For 7 crystals that contain potassium, the maximum zone-centre phonon frequency without LO shift, mean nearest-neighbour distance, minimum optical phonon frequency and minimum direct gap were calculated with PBEsol in the unnamed code, and the results are collected below.

| crystal | max. phonon at Γ, no LO shift (cm⁻¹) | mean nearest-neighbour distance (Å) | min. optical phonon at Γ (cm⁻¹) | minimum direct gap (eV) |
|---|---|---|---|---|
| KLuTe2 (R-3m) | 146.93 | 3.1270 | 87.08 | 2.14 |
| K2BiSbO4 (C2) | 578.99 | 2.1961 | 61.56 | 1.65 |
| K2TaNbO6 (Fm-3m) | 898.88 | 2.1581 | -116.32 | 1.80 |
| K2TaNbO6 (P4/mmm) | 818.87 | 2.1568 | -173.72 | 1.97 |
| K2TaNbO6 (Cm) | 824.10 | 2.0960 | 78.00 | 2.29 |
| KAlO2 (P4_12_12) | 890.48 | 1.9942 | -44.29 | 3.84 |
| KIO3 (P6_3) | 803.45 | 1.9806 | 35.63 | 4.47 |

Among these crystals, K2BiSbO4 has the smallest minimum direct gap, 1.65 eV, and KIO3 the largest, 4.47 eV. On the whole, the minimum direct gap is smaller where the mean nearest-neighbour distance is larger, although the rule is not strict. One exception is KLuTe2, which has a larger mean nearest-neighbour distance than K2TaNbO6 (Fm-3m) (3.1270 Å against 2.1581 Å) but a larger minimum direct gap (2.14 eV against 1.80 eV). A negative frequency in this table does not describe a real vibration. It marks an imaginary frequency, which shows that the structure is not stable in this form.